For 15 crystals of space group R-3m, the table gives the formation energy, density and mean nearest-neighbour distance as calculated in VASP 6.6.1 at the PBE level.

```
crystal      formation energy (eV/atom)  density (g/cm³)  mean nearest-neighbour distance (Å)
SiGeO4                          -2.1138             2.38                                 1.66
Si5CN8                          -0.3456             3.86                                 1.80
TiPtN2                          -0.0500            10.56                                 2.16
Al2Ni3P                         -0.5005             5.94                                 2.36
TaCo3                           -0.2379            12.40                                 2.49
Al2Cu3Ru3                       -0.0536             8.41                                 2.57
Ta2Co3Ag                         0.1554            12.92                                 2.58
AlInP2                          -0.1480             4.52                                 2.61
ZnSn3S4                         -0.3839             5.00                                 2.81
Cd2AsCl                         -0.3540             5.65                                 2.84
InCd2Ag4Sn                       0.0174             8.92                                 2.94
AgSn2                            0.0843             7.83                                 3.06
Sn8Sb4BrCl3                     -0.3043             5.41                                 3.10
NaIn                            -0.0615             4.07                                 3.38
Cs2Rb2PBr                       -0.7265             2.94                                 3.51
```

Of all entries, Ta2Co3Ag has the highest density (12.92 g/cm³) and SiGeO4 the lowest density (2.38 g/cm³). There is a tendency for the formation energy to be higher when the density is higher.

Al2Ni3P and NaIn run counter to this tendency. The density of Al2Ni3P (5.94 g/cm³) exceeds that of NaIn (4.07 g/cm³), whereas the formation energy of Al2Ni3P (-0.5005 eV/atom) is lower than that of NaIn (-0.0615 eV/atom). For the 3 entries that contain silver, the mean density comes to 9.89 g/cm³. The other entries average 5.93 g/cm³.